### Table: effective electron mass and effective hole mass of crystals of three elements

We ran r2SCAN calculations in VASP 6.6.1 for 9 crystals of three elements. The table gives the resulting effective electron mass and effective hole mass for each of them. For the geometry, we used structures that had already been relaxed with PBE+D3(BJ).

```
crystal           electron mass (mₑ)  hole mass (mₑ)
Ga4Se3S (R3m)                   0.16             0.3
SbAsSe3 (R3m)                   0.18             0.5
GaInS2 (P-6m2)                  0.19             0.4
InSb3S6 (R3m)                   0.23             0.6
BiSeS (C2/m)                    0.26             0.5
GeSn3Se8 (P2/m)                 0.40             0.6
Sb4Se5S (Pmn2_1)                0.41             0.9
Sb8Se3S9 (Pm)                   0.44             0.8
Al4SeS3 (P-3m1)                 0.53             0.6
```

Looking at the effective hole mass column, the values range from 0.3 mₑ for Ga4Se3S up to 0.9 mₑ for Sb4Se5S. In most cases, the crystal with the larger effective electron mass also has the larger effective hole mass. An exception: Al4SeS3 has an effective electron mass of 0.53 mₑ and Sb4Se5S one of 0.41 mₑ, so the effective electron mass of Al4SeS3 is larger. Even so, the effective hole mass of Al4SeS3 (0.6 mₑ) is smaller than that of Sb4Se5S (0.9 mₑ). If you take only the 4 crystals that contain antimony, the mean effective hole mass is 0.7 mₑ, compared with 0.5 mₑ for the rest.